**Record of change in volume per atom and distance to the site's neighbours for lead-doped crystals**

This entry records the change in volume per atom and distance to the site's neighbours of 13 lead-doped crystals. The values came from PBE calculations run in GPAW.

```
crystal      crystal structure                      defect  change in volume (%)  mean distance to neighbours (Å)
LuInAu2                Heusler  Pb-doped, cell of 32 atoms                  0.91                             3.09
Al3Ag                     C2/m  Pb-doped, cell of 36 atoms                  2.56                             3.03
Li3Al2                    R-3m  Pb-doped, cell of 35 atoms                  1.98                             3.03
Ga2SbAs                  P-4m2  Pb-doped, cell of 32 atoms                  2.66                             2.85
AlInSbP                   Pmm2  Pb-doped, cell of 32 atoms                  1.32                             2.85
AlGa2SbAs2                P3m1  Pb-doped, cell of 24 atoms                  3.50                             2.83
K2NaInP2                  C2/c  Pb-doped, cell of 24 atoms                  1.99                             2.80
Al2Ga3InAs6               P3m1  Pb-doped, cell of 48 atoms                  2.00                             2.75
GaAlAs2                     Cm  Pb-doped, cell of 24 atoms                  3.91                             2.75
Ga3AlAs4                    Cm  Pb-doped, cell of 32 atoms                  2.71                             2.74
CaAl2Si2                 P-3m1  Pb-doped, cell of 30 atoms                  2.29                             2.73
HfTiN2                    Cmmm  Pb-doped, cell of 24 atoms                  5.86                             2.43
Al4C3                     R-3m  Pb-doped, cell of 28 atoms                  4.75                             2.18
```

The distance to the site's neighbours was largest for Pb-doped LuInAu2 (3.09 Å) and smallest for Pb-doped Al4C3 (2.18 Å). Crystals with a larger distance to the site's neighbours mostly had a smaller change in volume per atom. Against this tendency, the change in volume per atom of Pb-doped AlGa2SbAs2 (3.50 %) was larger than that of Pb-doped CaAl2Si2 (2.29 %), even though Pb-doped AlGa2SbAs2 had the larger distance to the site's neighbours (2.83 Å against 2.73 Å).